Using UPET with PET-OMAD-S, we computed the elastic constant C12, Grüneisen parameter, estimated Vickers hardness and maximum zone-centre phonon frequency without LO shift of 11 crystals that contain arsenic, and the table reports the results. Whether each of these crystals can actually be made is not shown by such calculations. Some of them are known only on paper.

| crystal | C12 (GPa) | Grüneisen parameter at 300 K | estimated Vickers hardness (GPa) | max. phonon at Γ, no LO shift (cm⁻¹) |
|---|---|---|---|---|
| Ga2InSbAs2 (I-4m2) | 22.2 | 0.72 | 4.26 | 232.2 |
| AlGaIn2As4 (P-42m) | 47.3 | 0.45 | 4.34 | 326.1 |
| In4AsP3 (I-42m) | 49.2 | 0.53 | 4.55 | 327.5 |
| AlIn2As3 (I-4m2) | 27.4 | 0.73 | 4.14 | 337.6 |
| AlIn2As3 (P3m1) | 38.8 | 0.68 | 4.12 | 343.5 |
| Al2GaAs3 (I-4m2) | 25.7 | 0.56 | 5.52 | 375.1 |
| In3As2N (I-4m2) | 37.9 | 0.87 | 4.32 | 382.6 |
| Al3GaAs3P (R3m) | 44.0 | 0.54 | 5.62 | 428.1 |
| Ga4As3N (P-43m) | 60.7 | 0.67 | 6.88 | 437.1 |
| Al3As2N (I-4m2) | 49.2 | 1.08 | 7.01 | 479.1 |
| AlBAs2 (R3m) | 44.7 | 0.66 | 7.47 | 623.7 |

The values of the maximum zone-centre phonon frequency without LO shift span a range between Ga2InSbAs2, at 232.2 cm⁻¹, and AlBAs2, at 623.7 cm⁻¹. A higher maximum zone-centre phonon frequency without LO shift is mostly accompanied by a higher estimated Vickers hardness in this set, though not in every case. An example that departs from the trend is AlIn2As3 (P3m1). Its maximum zone-centre phonon frequency without LO shift of 343.5 cm⁻¹ lies above the 326.1 cm⁻¹ of AlGaIn2As4, yet its estimated Vickers hardness is lower: 4.12 GPa against 4.34 GPa. Averaged over the 6 crystals that contain indium, the maximum zone-centre phonon frequency without LO shift is 324.9 cm⁻¹. For the remaining crystals, the average is 468.6 cm⁻¹.